Table of density of states near the Fermi level, minimum optical phonon frequency and formation energy for crystals that contain copper

The table below lists the density of states near the Fermi level, minimum optical phonon frequency and formation energy of 8 crystals that contain copper, calculated with PBEsol in the unnamed code.

```
crystal           DOS within 0.2 eV of the Fermi level (states/eV per atom)  min. optical phonon at Γ (cm⁻¹)  formation energy (eV/atom)
CuPt4Ir (I422)                                                        1.172                           -31.01                      0.2868
SrCu2N2 (P2/m)                                                        0.695                            75.21                      0.1500
In3Cu2 (P-3m1)                                                        0.379                            70.10                      0.0429
CuAgSn (I4/mmm)                                                       0.332                            68.35                      0.0140
NbCu2Pt (P4/mmm)                                                      1.228                            82.07                      0.0004
Nb2CuRu (I4/mmm)                                                      0.766                           147.33                     -0.0523
Zn2CuAg (P4/mmm)                                                      0.244                           106.65                     -0.0790
HfCuN2 (P3m1)                                                         0.868                            86.80                     -0.6804
```

The highest minimum optical phonon frequency in the table belongs to Nb2CuRu, at 147.33 cm⁻¹, and the lowest to CuPt4Ir, at -31.01 cm⁻¹. Crystals with a higher minimum optical phonon frequency generally have a lower formation energy, although the trend is not without exceptions. For SrCu2N2 and CuAgSn the pattern is reversed: SrCu2N2 has the higher minimum optical phonon frequency (75.21 cm⁻¹ vs 68.35 cm⁻¹) but the higher formation energy (0.1500 eV/atom vs 0.0140 eV/atom). Imaginary phonon frequencies are listed as negative numbers. Where one appears, the structure is unstable in the form calculated.